**Table of maximum gap near the Fermi level and defect formation energy for point defects in crystals that contain platinum**

Below are r2SCAN values of maximum gap near the Fermi level and defect formation energy for 10 point defects in crystals that contain platinum, all calculated with VASP.

| crystal | crystal structure | defect | max. gap near the Fermi level (eV) | defect formation energy (eV) |
|---|---|---|---|---|
| TiPtSn | half-Heusler | O interstitial, cell of 25 atoms | 0.397 | -0.52 |
| PdPt3S4 | Fmmm | S vacancy, cell of 23 atoms | 0.419 | 3.64 |
| PtP2 | Pa-3 | Pt vacancy, cell of 23 atoms | 0.488 | 4.49 |
| PtSn3SeS7 | R3m | S vacancy (site 3 of 3), cell of 23 atoms | 0.538 | 1.98 |
| ZrTiPt2Sn2 | R3m | Pt-on-Ti antisite, cell of 24 atoms | 0.577 | 3.76 |
| ZrPtSn2Se4S4 | – | Sn-on-Se antisite (next to 2 Sn and 1 Zr), sheet, cell of 36 atoms | 0.596 | 2.45 |
| Hf2AlPt2Sb | I-42d | Sb-on-Al antisite, cell of 24 atoms | 1.111 | 2.16 |
| K2PtC2 | P-3m1 | Pt vacancy, cell of 29 atoms | 1.181 | 2.12 |
| KPt2S3 | R-3m | Pt-on-S antisite, cell of 24 atoms | 1.345 | 2.67 |
| Li2PtH4 | I4/mmm | Li vacancy, cell of 27 atoms | 2.219 | 4.09 |

No clear trend connects maximum gap near the Fermi level with defect formation energy in this set. The Pt vacancy in PtP2 has the highest defect formation energy (4.49 eV) and the O interstitial in TiPtSn the lowest defect formation energy (-0.52 eV). Averaged over the 4 crystals that contain tin, the defect formation energy is 1.92 eV, against 3.20 eV for the rest.

The energies listed are for neutral defects. Atoms removed or added are exchanged with the pure elements.